The table below lists 13 point defects in crystals that contain hafnium. For each crystal it gives the distance to the site's neighbours and change in volume per atom. All values were calculated with MACE-MPA-0 in MACE.

| crystal | crystal structure | defect | mean distance to neighbours (Å) | change in volume (%) |
|---|---|---|---|---|
| Hf3TiCN3 | P4mm | 8.33% Nb | 2.2547 | -0.5 |
| Ba2HfTaO6 | P4/mmm | 8.33% N | 1.9965 | 0.1 |
| HfTaSi | Fmmm | 25% Nb | 3.0982 | 0.3 |
| HfTiO4 | P2_1 | 12.5% Nb | 2.0847 | 0.6 |
| ZrHfTiN3 | P3m1 | Mn-doped, cell of 24 atoms | 2.2349 | 0.7 |
| Hf2Pd | I4/mmm | 25% Zr | 3.1597 | 0.8 |
| HfTi3Si8 | C222 | Mg-doped, cell of 24 atoms | 2.8118 | 1.4 |
| HfSiO4 | I4_1/amd | 25% Al | 1.7581 | 1.5 |
| HfWN2 | P-6m2 | Pb-doped, cell of 36 atoms | 2.4695 | 1.8 |
| HfO2 | rutile | 25% N | 2.1225 | 1.9 |
| HfSi3O8 | C2/m | 12.5% N | 1.7866 | 2.0 |
| HfSnS4 | Imma | I-doped, cell of 24 atoms | 3.0485 | 3.9 |
| Zr3HfNb2N6 | P-6m2 | 16.7% Sn | 2.8222 | 4.4 |

Which crystal has the largest change in volume per atom? The answer is Zr3HfNb2N6 with 16.7% Sn, with 4.4 %. The smallest change in volume per atom is found for Hf3TiCN3 with 8.33% Nb, with -0.5 %. We looked for a connection between the distance to the site's neighbours and the change in volume per atom. In this table, none is clearly visible.